Calculated electron affinity, minimum direct gap and ionisation energy are given for 8 sheets that contain sulfur, using MS2 as implemented in GPAW 26.7.0. Before the present calculations, each structure was relaxed with PBE+D3(BJ).

| crystal | form | electron affinity (eV) | minimum direct gap (eV) | ionisation energy (eV) |
|---|---|---|---|---|
| HfS2 | single layer | 5.2 | 2.31 | 6.63 |
| SnS2 | parallel, S over a deeper S | 5.1 | 2.13 | 7.01 |
| GaSBr | single layer | 4.8 | 1.91 | 6.63 |
| PtS2 | parallel, S over Pt | 4.7 | 1.72 | 6.08 |
| InS | turned 180°, S over S | 4.5 | 1.92 | 6.39 |
| MoS2 | turned 180°, S over Mo | 4.3 | 1.74 | 5.63 |
| WS2 | single layer | 3.9 | 1.97 | 5.84 |
| GaS | single layer | 3.8 | 3.23 | 6.51 |

In general, ionisation energy and electron affinity rise together in this set. For GaS and PtS2, the trend is reversed: 6.51 eV against 6.08 eV in ionisation energy, but 3.8 eV against 4.7 eV in electron affinity, so the electron affinity of GaS is smaller. We find the smallest electron affinity for GaS, 3.8 eV, and the largest for HfS2, 5.2 eV.